Crystals of space group P-4m2: shear modulus and formation energy

We calculated the shear modulus and formation energy of 11 crystals of space group P-4m2 with PET-OMAD-S, using UPET, and the results are listed below.

```
crystal      shear modulus (GPa)  formation energy (eV/atom)
GeC3                         223                       0.798
VSi5C6                       121                      -0.136
Ti2ZnCuSi4                    83                      -0.503
Ga2AsP                        41                      -0.350
Ga2SbP                        34                      -0.204
Al2Ga2SbAs3                   33                      -0.273
Ga6BiSb5                      24                      -0.092
WSiC2                         24                       0.282
Na2InAgP2                     18                      -0.248
Ge2SnPb                       17                       0.157
GaIn5Bi6                      13                      -0.001
```

Knowing the formation energy of one of these crystals tells you little about its shear modulus.